I used SevenNet 0.13.0 with SevenNet-l3i5 to calculate the lattice parameter b and density for 7 crystals of space group P1 that contain carbon. The table gives the values I obtained. The mean atomic mass in the table is not a result of my calculations. It follows directly from the formula of each crystal.

| crystal | mean atomic mass (u) | b (Å) | density (g/cm³) |
|---|---|---|---|
| Si16Ge3C | 34 | 7.67 | 2.85 |
| Si6Ge5C | 45 | 7.55 | 3.58 |
| Si8GeC | 31 | 7.51 | 2.78 |
| Al5Ga7C3 | 44 | 7.31 | 3.75 |
| Si16GeC3 | 28 | 7.13 | 2.70 |
| Si4GeC3 | 28 | 6.46 | 3.32 |
| SiGe2CN4O2 | 27 | 5.18 | 3.96 |

At the top of the range for lattice parameter b is Si16Ge3C with 7.67 Å, and at the bottom is SiGe2CN4O2 with 5.18 Å. In general I found that a higher mean atomic mass goes together with a larger lattice parameter b, but not in every case. I noticed at least one case that does not fit. With 45 u, the mean atomic mass of Si6Ge5C is higher than the 34 u of Si16Ge3C, but the lattice parameter b of Si6Ge5C is smaller, at 7.55 Å against 7.67 Å.